**Results for sheets that contain selenium: electron affinity, band gap and ionisation energy**

The following 11 sheets that contain selenium are shown with electron affinity, band gap and ionisation energy. The calculations used rev-vdW-DF2 and were run in Quantum ESPRESSO 7.5.

```
crystal                             form  electron affinity (eV)  band gap (eV)  ionisation energy (eV)
Bi2Se3                          2 layers                     5.3           0.51                    5.82
PbBi2Se4                        2 layers                     5.3           0.50                    5.81
GaSe                parallel, Se over Ga                     4.3           1.34                    5.69
MgIn2Se4                        2 layers                     5.0           0.46                    5.50
MoSe2      turned 180°, Se over a hollow                     4.1           1.27                    5.41
PdSeO3                          2 layers                     4.3           1.04                    5.34
WSe2       turned 180°, Se over a hollow                     3.9           1.43                    5.34
Mg2Al2Se5                   single layer                     3.8           1.39                    5.19
Sb4Te5Se                    single layer                     4.5           0.62                    5.13
W2SeS3                          4 layers                     4.0           1.00                    5.03
GeSnTeSe                        4 layers                     4.2           0.62                    4.84
```

A larger electron affinity goes with a smaller band gap in most cases here. This does not hold for GaSe and W2SeS3. GaSe has the larger electron affinity of the two, 4.3 eV against 4.0 eV. Its band gap of 1.34 eV is larger than the 1.00 eV of W2SeS3. The band gap is largest for WSe2 (1.43 eV) and smallest for MgIn2Se4 (0.46 eV).